Films with (110) faces compared by band gap, ionisation energy and electron affinity

For 7 films with (110) faces, band gap, ionisation energy and electron affinity were calculated with LDA in GPAW 26.7.0 and are tabulated below. Structures were relaxed beforehand with PBEsol.

| crystal | crystal structure | film | band gap (eV) | ionisation energy (eV) | electron affinity (eV) |
|---|---|---|---|---|---|
| Na2Mg2SbAs(110) | Pmma | 4.5 Å | 0.973 | 3.933 | 2.96 |
| AlSb(110) | zinc blende | 17.4 Å | 0.616 | 5.032 | 4.42 |
| CsTlICl(110) | P4mm | 10.2 Å | 2.624 | 5.105 | 2.48 |
| Si(110) | Ia-3 | 4.7 Å, H-capped | 1.963 | 5.142 | 3.18 |
| GaCuSe2(110) | I-42d | 7.9 Å | 1.061 | 5.174 | 4.11 |
| SiC(110) | zinc blende | 4.6 Å, H-capped | 2.571 | 5.407 | 2.84 |
| TiSnS4(110) | Imma | 7.5 Å | 0.534 | 6.282 | 5.75 |

Among these crystals, CsTlICl(110) shows the largest band gap and TiSnS4(110) the smallest, with 2.624 eV and 0.534 eV. Where the band gap is larger, the electron affinity is usually smaller. Compared with Na2Mg2SbAs(110), Si(110) has a larger band gap, 1.963 eV against 0.973 eV, but a larger electron affinity, 3.18 eV against 2.96 eV.